### Films that contain silicon compared by mean nearest-neighbour distance and electron affinity

We calculated the mean nearest-neighbour distance and electron affinity of 10 films that contain silicon with PBEsol, using Quantum ESPRESSO, and collected the results in the table below.

```json
[
  {"crystal": "ZrSiO4(110)", "crystal structure": "F-43m", "film": "11.7 Å", "mean nearest-neighbour distance (Å)": 1.674, "electron affinity (eV)": 4.3},
  {"crystal": "LiSiNO(100)", "crystal structure": "Pca2_1", "film": "5.2 Å", "mean nearest-neighbour distance (Å)": 1.683, "electron affinity (eV)": 2.4},
  {"crystal": "Al2SiGeO7(010)", "crystal structure": "Cm", "film": "7.9 Å", "mean nearest-neighbour distance (Å)": 1.722, "electron affinity (eV)": 4.5},
  {"crystal": "Y2Si2O7(010)", "crystal structure": "P2_1/c", "film": "10.8 Å", "mean nearest-neighbour distance (Å)": 1.734, "electron affinity (eV)": 2.3},
  {"crystal": "HfSiO4(010)", "crystal structure": "Cmmm", "film": "13.0 Å", "mean nearest-neighbour distance (Å)": 1.847, "electron affinity (eV)": 5.6},
  {"crystal": "Y2HfSiO7(010)", "crystal structure": "Cm", "film": "4.6 Å", "mean nearest-neighbour distance (Å)": 1.848, "electron affinity (eV)": 1.6},
  {"crystal": "TiSiC2(11-20)", "crystal structure": "P3m1", "film": "4.9 Å", "mean nearest-neighbour distance (Å)": 1.867, "electron affinity (eV)": 3.9},
  {"crystal": "Si2As2O(010)", "crystal structure": "Cmc2_1", "film": "12.6 Å", "mean nearest-neighbour distance (Å)": 1.930, "electron affinity (eV)": 4.5},
  {"crystal": "CsKSiF6(110)", "crystal structure": "F-43m", "film": "12.1 Å", "mean nearest-neighbour distance (Å)": 1.958, "electron affinity (eV)": 1.2},
  {"crystal": "CaAl2Si2(11-20)", "crystal structure": "P-3m1", "film": "4.1 Å", "mean nearest-neighbour distance (Å)": 2.557, "electron affinity (eV)": 3.7}
]
```

Of all the crystals listed, HfSiO4(010) has the largest electron affinity at 5.6 eV, while CsKSiF6(110) has the smallest at 1.2 eV. The electron affinity does not follow the mean nearest-neighbour distance in any obvious way here. The mean nearest-neighbour distance barely differs between HfSiO4(010) (1.847 Å) and Y2HfSiO7(010) (1.848 Å), yet the electron affinity is 5.6 eV for the first and 1.6 eV for the second.